Crystals of space group P4/mmm: calculated mean nearest-neighbour distance, density of states near the Fermi level and formation energy

What follows is a table of 12 crystals of space group P4/mmm with their mean nearest-neighbour distance, density of states near the Fermi level and formation energy, each value calculated with MS2 in VASP 6.6.1.

\begin{tabular}{lrrr}
\hline
crystal & mean nearest-neighbour distance (Å) & DOS within 0.2 eV of the Fermi level (states/eV per atom) & formation energy (eV/atom) \\
\hline
CuAg & 2.6877 & 0.285 & 0.112 \\
WMo2 & 2.7269 & 0.506 & -0.010 \\
FePd & 2.6578 & 0.605 & -0.089 \\
TiRu2W & 2.6253 & 0.665 & -0.287 \\
TiAl & 2.8011 & 0.811 & -0.422 \\
TaAl3Ni2 & 2.5298 & 0.380 & -0.521 \\
Ta2AlRu3 & 2.6636 & 0.713 & -0.559 \\
TiTaRu2 & 2.6640 & 0.681 & -0.569 \\
TiAl3Ni2 & 2.5282 & 0.524 & -0.580 \\
Ti2AlRu3 & 2.6160 & 0.396 & -0.808 \\
ZrTiN2 & 2.2129 & 0.405 & -1.780 \\
ZrHfN2 & 2.2660 & 0.298 & -1.863 \\
\hline
\end{tabular}

The formation energy follows the mean nearest-neighbour distance fairly well, in the sense that crystals whose mean nearest-neighbour distance is larger mostly have a higher formation energy too. An example that does not follow the pattern is TiTaRu2, whose mean nearest-neighbour distance of 2.6640 Å exceeds the 2.6253 Å of TiRu2W, while the formation energy of TiTaRu2 (-0.569 eV/atom) is lower than that of TiRu2W (-0.287 eV/atom).

A further case is TiAl set against CuAg. Even though the mean nearest-neighbour distance of TiAl (2.8011 Å) is larger than that of CuAg (2.6877 Å), its formation energy is lower, at -0.422 eV/atom compared with 0.112 eV/atom for CuAg. TiAl comes out with the largest mean nearest-neighbour distance in the table (2.8011 Å), and ZrTiN2 with the smallest mean nearest-neighbour distance (2.2129 Å).